# Worked example: the minimum optical phonon frequency, elastic constant C33 and maximum zone-centre phonon frequency without LO shift of crystals of three elements

The following table gives calculated values for the minimum optical phonon frequency, elastic constant C33 and maximum zone-centre phonon frequency without LO shift of 9 crystals of three elements. The calculations were carried out in UPET with PET-OMat-S+D3(BJ). The mean atomic mass given in the table is not a result of the calculations. It follows directly from the chemical formula.

| crystal | structure | min. optical phonon at Γ (cm⁻¹) | mean atomic mass (u) | C33 (GPa) | max. phonon at Γ, no LO shift (cm⁻¹) |
|---|---|---|---|---|---|
| Cd6SeS5 | P-62m | 57.38 | 76 | 131 | 256 |
| Mg5TeSe4 | I-4m2 | 39.26 | 57 | 55 | 326 |
| Hf3SeS5 | P3m1 | 22.97 | 86 | 50 | 332 |
| Au3SbS3 | R3c | 36.36 | 116 | 69 | 352 |
| GaInP2 | P3m1 | 42.92 | 62 | 157 | 366 |
| Al3As2P | P6_3mc | 45.15 | 44 | 159 | 457 |
| ZnSiN2 | R-3m | 101.83 | 30 | 476 | 734 |
| HfGe5N8 | R-3m | 86.20 | 47 | 393 | 829 |
| ZnSiN2 | R3m | 171.09 | 30 | 366 | 1012 |

When we compare elastic constant C33 and minimum optical phonon frequency, we find that the two tend to rise together: a higher elastic constant C33 mostly goes with a higher minimum optical phonon frequency. Not every crystal fits this picture. For Au3SbS3 the elastic constant C33 is 69 GPa, which is higher than the 55 GPa of Mg5TeSe4, but for Mg5TeSe4 the minimum optical phonon frequency is 39.26 cm⁻¹, and that of Au3SbS3, 36.36 cm⁻¹, is lower. It is useful to divide the table into two groups. For the 3 crystals that contain nitrogen, the mean elastic constant C33 is 412 GPa. For the other crystals it is 104 GPa. Among these crystals, the elastic constant C33 is highest for ZnSiN2 (R-3m) and lowest for Hf3SeS5, with values of 476 GPa and 50 GPa respectively.